# Comparing longitudinal speed of sound, lattice parameter c and Debye temperature across crystals of space group P2/c that contain oxygen

For 6 crystals of space group P2/c that contain oxygen, we worked out the longitudinal speed of sound, lattice parameter c and Debye temperature. The method was r2SCAN, and the program was the unnamed code. The table shows the values.

\begin{tabular}{lrrr}
\hline
crystal & longitudinal speed of sound (km/s) & c (Å) & elastic Debye temperature (K) \\
\hline
TaInO4 & 5.956 & 5.1683 & 442.3 \\
LaTaO4 & 5.477 & 5.4802 & 397.7 \\
LaNbO4 & 6.083 & 5.4969 & 431.1 \\
LuNbO4 & 5.760 & 5.2463 & 436.0 \\
ScNbO4 & 7.542 & 5.0926 & 559.9 \\
YNbO4 & 6.779 & 5.3128 & 513.9 \\
\hline
\end{tabular}

Crystals with a higher Debye temperature mostly have a smaller lattice parameter c. This is a trend, not a strict rule. Compare LaNbO4 with LaTaO4. The Debye temperature is higher for LaNbO4 (431.1 K) than for LaTaO4 (397.7 K). But the lattice parameter c of LaNbO4 (5.4969 Å) is larger than that of LaTaO4 (5.4802 Å). We can follow one element down its group: ScNbO4 5.0926 Å, YNbO4 5.3128 Å, LaNbO4 5.4969 Å. The lattice parameter c grows from each crystal to the next.